This table summarises the formation energy, shear modulus and elastic constant C11 of 6 crystals that contain mercury. The values are not measured but were calculated with PET-MAD-S 1.6 in UPET. The column of mean atomic mass is obtained from the formula of each crystal rather than from the calculations.

| crystal | structure | mean atomic mass (u) | formation energy (eV/atom) | shear modulus (GPa) | C11 (GPa) |
|---|---|---|---|---|---|
| Cd5HgTe4Se2 | P3m1 | 119.2 | -0.5624 | 10.69 | 55.0 |
| HgS | zinc blende | 116.3 | -0.2267 | 11.65 | 61.1 |
| CdHg2Te2Se | P3m1 | 141.3 | -0.3398 | 10.50 | 61.3 |
| Hg3SeS2 | I-4m2 | 124.1 | -0.2331 | 12.49 | 73.4 |
| Cd5Hg3SeS7 | P3m1 | 91.7 | -0.5949 | 13.87 | 77.4 |
| MgHg4S5 | I-4m2 | 98.7 | -0.5132 | 13.54 | 78.7 |

- In general, the mean atomic mass decreases as the shear modulus increases, although the correspondence is not strict.
- Hg3SeS2 departs from this trend. Its shear modulus is higher than that of Cd5HgTe4Se2 (12.49 GPa against 10.69 GPa), yet its mean atomic mass is higher (124.1 u against 119.2 u).
- The shear modulus is highest for Cd5Hg3SeS7, at 13.87 GPa, and lowest for CdHg2Te2Se, at 10.50 GPa.